A table of films with (100) faces with their work function and density of states near the Fermi level

Below are 7 films with (100) faces. Their work function and density of states near the Fermi level come from LDA calculations carried out in PySCF. The geometries come from an earlier relaxation with PBEsol.

```
crystal	crystal structure	film	work function (eV)	DOS within 0.2 eV of the Fermi level (states/eV per atom)
RuB2(100)	Pmmn	4.3 Å	5.251	0.44
CuAg2Sn(100)	Pmn2_1	9.2 Å	4.856	0.26
W4Mo(100)	C2/m	19.3 Å	4.650	0.58
Sn(100)	I4_1/amd	14.6 Å	4.487	0.57
LaIrSi3(100)	I4mm	6.4 Å	4.395	0.39
Hf3Ge2(100)	P4/mbm	3.5 Å	4.244	1.29
SmRuSi(100)	P4/nmm	4.2 Å	3.534	2.24
```

A higher density of states near the Fermi level tends to go with a smaller work function in this table. For W4Mo(100) and LaIrSi3(100), the density of states near the Fermi level is 0.58 states/eV per atom and 0.39 states/eV per atom, and the work function is 4.650 eV and 4.395 eV. Here the crystal with the higher density of states near the Fermi level has the larger work function, against the tendency. The density of states near the Fermi level ranges from 0.26 states/eV per atom for CuAg2Sn(100) to 2.24 states/eV per atom for SmRuSi(100).